I have now computed minimum direct gaps for 8 crystals of space group Amm2 with HSE03, running VASP, and the results are collected in the following table. I did not relax the structures in this step. They come from an earlier relaxation with PBE. The column of mean atomic mass is derived from the formula of each crystal rather than calculated.

| crystal | minimum direct gap (eV) | mean atomic mass (u) |
|---|---|---|
| MgV2GeO8 | 1.898 | 27 |
| MgV2SiO8 | 2.037 | 24 |
| SnPbO3 | 3.174 | 75 |
| TiPbSO2 | 1.984 | 64 |
| SrHfO3 | 5.394 | 63 |
| NaLiCl2O8 | 7.384 | 19 |
| SrTiO3 | 3.720 | 37 |
| MgV2SnO8 | 1.927 | 31 |

I looked for a trend between mean atomic mass and minimum direct gap but found none that is clear in these data. The mean minimum direct gap differs between the two groups, at 1.954 eV for the 3 crystals that contain vanadium and 4.331 eV for all others.